The table below collects the elastic constant C44 and elastic constant C33 of 10 crystals of space group P3m1, all of them calculated with PET-MAD-S 1.6 in UPET.

\begin{tabular}{lrr}
\hline
crystal & C44 (GPa) & C33 (GPa) \\
\hline
Ge3Pb & 22 & 100.43 \\
Ge8Sn4Te8SeS3 & 28 & 25.00 \\
Ta2Nb5VN8 & 28 & 442.81 \\
Si4SnPbC4 & 4 & 98.70 \\
Al6SbAs3P2 & 32 & 148.98 \\
Al2GaAs2N & 41 & 207.93 \\
Al3Cu4Ag3 & 40 & 181.19 \\
AlInBN3 & 50 & 499.38 \\
Ga6SbAs3N2 & 36 & 168.03 \\
Mg2Cd4Se3S3 & 14 & 85.84 \\
\hline
\end{tabular}

The elastic constants C44 range from 4 GPa for Si4SnPbC4 up to 50 GPa for AlInBN3. Comparing the elastic constant C33 with the elastic constant C44, one finds that the two mostly rise together, a higher elastic constant C33 going with a higher elastic constant C44 in most of the table. A departure from this tendency is seen for Ta2Nb5VN8 and Ga6SbAs3N2. Of the two, Ta2Nb5VN8 has the higher elastic constant C33, 442.81 GPa compared with 168.03 GPa, whereas its elastic constant C44, 28 GPa, is lower than the 36 GPa of Ga6SbAs3N2.